The table below lists the minimum direct gap and electron affinity of 10 films that contain tellurium, as calculated with PBEsol+D3(BJ) in GPAW. Relaxation of the crystal structures had been carried out beforehand with PBE.

```
crystal          crystal structure                     film  minimum direct gap (eV)  electron affinity (eV)
KNaTe(001)                    Pnma                   18.7 Å                    1.807                     1.8
ZnCdTe2(11-20)                 R3m                    9.0 Å                    1.472                     3.9
CdTe(10-10)                      –  12 Å, Te at the surface                    1.130                     4.2
HgZnTe2(11-20)                 R3m                   11.3 Å                    0.827                     4.2
HgTe(110)                        –   7 Å, Te at the surface                    0.723                     4.3
Cd3TeSeS(100)                 Imm2                    8.9 Å                    1.165                     4.3
InAuTeSe(11-20)                R3m                    9.1 Å                    0.784                     4.6
Te5Se(100)                      P2                    5.8 Å                    0.668                     4.7
Cd5Te3S2(110)                    –   12 Å, S at the surface                    0.812                     4.7
Hg3TeS2(110)                     –    7 Å, S at the surface                    0.356                     5.3
```

With 1.807 eV, KNaTe(001) shows the largest minimum direct gap of the set, while Hg3TeS2(110), with 0.356 eV, shows the smallest. Taken as a whole, the data suggest that a larger minimum direct gap is usually accompanied by a smaller electron affinity.

The tendency does not hold for Cd3TeSeS(100) and HgZnTe2(11-20). With a minimum direct gap of 1.165 eV, Cd3TeSeS(100) exceeds HgZnTe2(11-20) (0.827 eV) in this respect, but its electron affinity of 4.3 eV is larger than that of HgZnTe2(11-20), which is 4.2 eV. For the subset of 3 crystals that contain mercury, the average minimum direct gap amounts to 0.635 eV, whereas the other crystals give an average of 1.120 eV.